Using VASP with LDA, I obtained band gap and effective electron mass for 10 crystals of space group R3. These are listed in the table. Before these calculations, I had relaxed the crystal structures with r2SCAN.

```
crystal    band gap (eV)  electron mass (mₑ)
Si3Sn3N8            1.45                 0.2
Cd2SiGeO6           2.06                 0.2
ScIn3O6             2.13                 0.3
CaMgSn2O6           2.74                 0.3
InCuSi2O6           0.35                 0.4
Mg2SiGeO6           4.82                 0.4
Hf2InCuO6           1.09                 0.5
Al2SnPbO6           1.21                 0.6
Sc2SnPbO6           2.26                 0.8
Hf3Si3N8            2.63                 0.9
```

Of all the crystals, Mg2SiGeO6 has the largest band gap, at 4.82 eV, and InCuSi2O6 has the smallest, at 0.35 eV. In this table, knowing the band gap of a crystal tells me little about its effective electron mass.